The table lists the distance to the site's neighbours and substitution energy of 9 antimony-doped crystals. I calculated all values with PET-OMat-S in UPET 0.3.1.

```
crystal    crystal structure                      defect  mean distance to neighbours (Å)  substitution energy (eV)
Zr2SiGeO8              P-4m2  Sb-doped, cell of 24 atoms                           1.9834                     7.500
SiO2                    P2_1  Sb-doped, cell of 36 atoms                           1.9939                     6.009
Zn2SiO4                I-42d  Sb-doped, cell of 28 atoms                           1.9932                     5.820
Ga2HgSe4                 I-4  Sb-doped, cell of 35 atoms                           2.6804                     1.618
Si5Ge2Sn                P3m1  Sb-doped, cell of 32 atoms                           2.6245                     0.801
GaAs             zinc blende  Sb-doped, cell of 32 atoms                           2.6319                     0.549
Zr5Si3              P6_3/mcm  Sb-doped, cell of 48 atoms                           3.0106                     0.402
ZrNi4Sn                F-43m  Sb-doped, cell of 24 atoms                           2.9200                     0.334
Si3Sn                   P3m1  Sb-doped, cell of 36 atoms                           2.5996                     0.305
```

Where the distance to the site's neighbours is larger, the substitution energy is mostly lower. The tendency does not hold for Sb-doped Ga2HgSe4 and Sb-doped Si3Sn. With 2.6804 Å against 2.5996 Å, Sb-doped Ga2HgSe4 has the larger distance to the site's neighbours, but its substitution energy, 1.618 eV, is higher than that of Sb-doped Si3Sn, 0.305 eV. The substitution energy is highest for Sb-doped Zr2SiGeO8 (7.500 eV) and lowest for Sb-doped Si3Sn (0.305 eV).

For the neutral defects listed, the energies are given for atoms exchanged with the pure elements.